Below are the outward shift of the neighbours and defect formation energy for 15 point defects in crystals that contain germanium. I obtained every value from PBEsol calculations run in the unnamed code.

```
crystal	crystal structure	defect	mean outward shift of neighbours (Å)	defect formation energy (eV)
Si2Ge3Sn	P3m1	Ge vacancy (next to 4 Si), cell of 23 atoms	-0.59	2.416
SiGe	Cm	Ge vacancy (site 3 of 3), cell of 31 atoms	-0.32	3.151
GeSn	wurtzite	Ge-on-Sn antisite, cell of 36 atoms	-0.13	0.198
Ni3PdSi2Ge2	Pm	Pd vacancy, cell of 31 atoms	-0.09	2.007
TiGe2	Fddd	Ge vacancy, cell of 35 atoms	-0.06	1.924
WSiGe	Amm2	W-on-Ge antisite (next to 2 Ge, 3 Si and 5 W), cell of 24 atoms	0.00	2.604
ThGeSe	I4/mmm	Ge-on-Se antisite, cell of 30 atoms	0.01	2.910
BaLiAgGeSe4	I-4	Li vacancy, cell of 31 atoms	0.01	2.201
HfTiSiGe	Pm	Ti-on-Ge antisite (next to 4 Hf, 2 Si and 3 Ti), cell of 32 atoms	0.01	2.427
W4Si5Ge3	Amm2	Si-on-W antisite (next to 2 Ge and 8 Si), cell of 24 atoms	0.03	4.174
Si12Ge3Sn	Cm	Ge-on-Si antisite (site 5 of 12), cell of 32 atoms	0.04	-0.016
PdGe	Pnma	Ge-on-Pd antisite, cell of 32 atoms	0.05	1.358
Si2GeSnC2	P3m1	Ge-on-Si antisite (next to 4 C), cell of 24 atoms	0.09	0.682
Si5GeN8	R-3m	Si vacancy (6-fold site), cell of 27 atoms	0.15	9.420
RhGe	Pnma	Ge-on-Rh antisite, cell of 32 atoms	0.15	0.652
```

I looked for a trend between outward shift of the neighbours and defect formation energy but found none that is clear in these data.